### Table of surface energy and mean nearest-neighbour distance for films that contain lithium

Calculated values of surface energy and mean nearest-neighbour distance are given below for 8 films that contain lithium. All were obtained with PET-OMAD-S in UPET 0.3.1.

```
crystal,crystal structure,film,surface energy (J/m²),mean nearest-neighbour distance (Å)
LiI(110),rock salt,6.4 Å,0.26,2.8645
LiCdAg2(110),Heusler,4.6 Å,0.81,2.7868
Li2GaPTe(110),P4/mmm,5.1 Å,0.35,2.5289
Li2AgP(0001),P6_3/mmc,3.8 Å,0.49,2.4792
Li2S(110),antifluorite,8.1 Å,0.57,2.3878
Ba2LiOsO6(110),Fm-3m,8.6 Å,0.67,2.0488
LiLaTiO4(100),P4/nmm,9.4 Å,0.70,2.0049
CsLiCrO4(110),F-43m,8.7 Å,0.32,1.8649
```

No clear relation between the mean nearest-neighbour distance and the surface energy is found in this table. For LiCdAg2(110), a surface energy of 0.81 J/m² is obtained, the highest in the table. The lowest, 0.26 J/m², is obtained for LiI(110).